## Change in volume per atom, density of states near the Fermi level and distance to the site's neighbours of point defects in crystals that contain niobium

This record gives calculated change in volume per atom, density of states near the Fermi level and distance to the site's neighbours for 12 point defects in crystals that contain niobium. The calculations were run in the unnamed code with r2SCAN.

```
crystal     crystal structure                      defect  change in volume (%)  DOS within 0.4 eV of the Fermi level (states/eV per atom)  mean distance to neighbours (Å)
Nb3Sn                   Pm-3n  Mo-doped, cell of 32 atoms                -0.569                                                       1.06                           3.0556
Nb3Au2                 I4/mmm  Ag-doped, cell of 25 atoms                -0.035                                                       0.62                           3.0363
CaNbPd6                P4/mmm  La-doped, cell of 32 atoms                 1.063                                                       0.24                           2.9351
NbRu3              Cu3Au type                      25% Zr                 1.470                                                       1.06                           2.8088
Nb4Al3                 P6/mmm  Zn-doped, cell of 28 atoms                -0.350                                                       0.73                           2.8058
Ta2NbGe6                 C222   V-doped, cell of 36 atoms                -0.742                                                       0.33                           2.7487
NbS                 NiAs type   W-doped, cell of 48 atoms                -0.389                                                       0.60                           2.4970
TaNbN2                  P-6m2  Hf-doped, cell of 36 atoms                 0.459                                                       0.21                           2.2423
Ta2NbC3                 P-3m1   V-doped, cell of 24 atoms                -1.411                                                       0.33                           2.2015
Nb4O5                P4_2/nmc                      2.5% N                -0.092                                                       0.31                           2.1343
Nb2AlMo2C3           P6_3/mmc                     6.25% W                -0.009                                                       0.44                           2.0786
NbWSi2C4                 P3m1   N-doped, cell of 32 atoms                -0.620                                                       0.30                           2.0555
```

The change in volume per atom and the distance to the site's neighbours appeared unrelated for this set.